Here 15 crystals that contain silicon appear with their mean nearest-neighbour distance and Poisson's ratio, each computed with MACE-MPA-0+D3(BJ) using MACE.

| crystal | structure | mean nearest-neighbour distance (Å) | Poisson's ratio |
|---|---|---|---|
| Mg6SiGeSn | Imm2 | 2.74 | 0.27 |
| Ca3SiO | Pm-3m | 2.55 | 0.22 |
| Si3Ge6SnPb2 | P31m | 2.50 | 0.31 |
| CuSiSbS | R3m | 2.27 | 0.32 |
| Si3SnC4 | P-43m | 1.94 | 0.24 |
| Zr5HfSi2O16 | I-4m2 | 1.91 | 0.34 |
| SiGeSn2O8 | Pmmm | 1.89 | 0.27 |
| SiGe2PbO8 | Cmmm | 1.88 | 0.26 |
| SiGe2SnO8 | P-1 | 1.85 | 0.28 |
| Si2GeSnO8 | Immm | 1.83 | 0.26 |
| Mg3ZnSiGeO8 | P3m1 | 1.81 | 0.33 |
| Si3GeO8 | P2/m | 1.80 | 0.22 |
| Ti2SiGeN4O2 | P1 | 1.75 | 0.24 |
| ZrSiN2O | Cc | 1.73 | 0.36 |
| SnSiO4 | I-4 | 1.69 | 0.24 |

The mean nearest-neighbour distance peaks at 2.74 Å for Mg6SiGeSn and bottoms out at 1.69 Å for SnSiO4. Sorting by the Poisson's ratio leaves the mean nearest-neighbour distance without any clear pattern.